For 11 crystals of space group Cm that contain arsenic, transverse speed of sound, longitudinal speed of sound, shear modulus and minimum optical phonon frequency were calculated with MACE-MPA-0, using MACE. The table gives the results.

| crystal | transverse speed of sound (km/s) | longitudinal speed of sound (km/s) | shear modulus (GPa) | min. optical phonon at Γ (cm⁻¹) |
|---|---|---|---|---|
| Y2TaAsO8 | 3.359 | 6.198 | 70.0 | 92 |
| AlGa5As2P4 | 3.189 | 5.749 | 42.1 | 78 |
| Al4SbAsP2 | 3.223 | 6.179 | 34.1 | 75 |
| In3SbAsP | 1.965 | 3.856 | 20.0 | 39 |
| B3AsP2 | 5.063 | 8.780 | 96.2 | 137 |
| Ga5As4P | 2.735 | 4.905 | 36.6 | 72 |
| AlIn2As2P | 2.444 | 4.734 | 27.5 | 66 |
| Al4Ga2As5P | 2.971 | 5.677 | 34.5 | 73 |
| GaIn5As5P | 2.168 | 4.123 | 24.2 | 47 |
| Al4GaAs5 | 2.988 | 5.710 | 34.9 | 79 |
| B6Sb5As | 3.065 | 5.731 | 54.7 | 88 |

Sorting by shear modulus brings out a trend. A higher shear modulus generally means a higher minimum optical phonon frequency. Ga5As4P and Al4SbAsP2 go against this. Ga5As4P has the higher shear modulus (36.6 GPa against 34.1 GPa), yet its minimum optical phonon frequency is lower: 72 cm⁻¹ against 75 cm⁻¹. Of all entries, B3AsP2 shows the highest shear modulus (96.2 GPa) and In3SbAsP the lowest (20.0 GPa).